### Table of change in volume per atom and distance to the site's neighbours for point defects in crystals that contain ruthenium

For 8 point defects in crystals that contain ruthenium I have put together the change in volume per atom and distance to the site's neighbours below. None of these numbers are measured. They come from PET-MAD-S 1.6 calculations run in UPET 0.3.1.

```
crystal    crystal structure                      defect  change in volume (%)  mean distance to neighbours (Å)
LaRu3B2               P6/mmm                     16.7% Y                -0.635                             3.15
Al5Cu3Ru2               C2/m                      10% Ge                 0.355                             2.74
IrRu5                  P-6m2                    2.22% Ag                 0.366                             2.72
Nb2Co3Ru3              P-4m2                    8.33% Au                 0.686                             2.72
TiRu               CsCl type  Zr-doped, cell of 32 atoms                 1.310                             2.71
IrRu3                   P3m1                    11.1% Pt                 0.142                             2.71
HfRuP                  P-62m  As-doped, cell of 27 atoms                 0.792                             2.67
TiRu2WO8                Cmm2                     12.5% F                 2.762                             2.16
```

- On the whole, the change in volume per atom goes down as the distance to the site's neighbours goes up: where the distance to the site's neighbours is larger, the change in volume per atom is mostly smaller.
- Compare IrRu5 with 2.22% Ag with IrRu3 with 11.1% Pt: the distance to the site's neighbours is 2.72 Å for IrRu5 with 2.22% Ag and 2.71 Å for IrRu3 with 11.1% Pt, so IrRu5 with 2.22% Ag has the larger distance to the site's neighbours. Even so, its change in volume per atom of 0.366 % is larger than the 0.142 % of IrRu3 with 11.1% Pt.
- TiRu2WO8 with 12.5% F has the largest change in volume per atom in the table, at 2.762 %. The smallest change in volume per atom belongs to LaRu3B2 with 16.7% Y, at -0.635 %.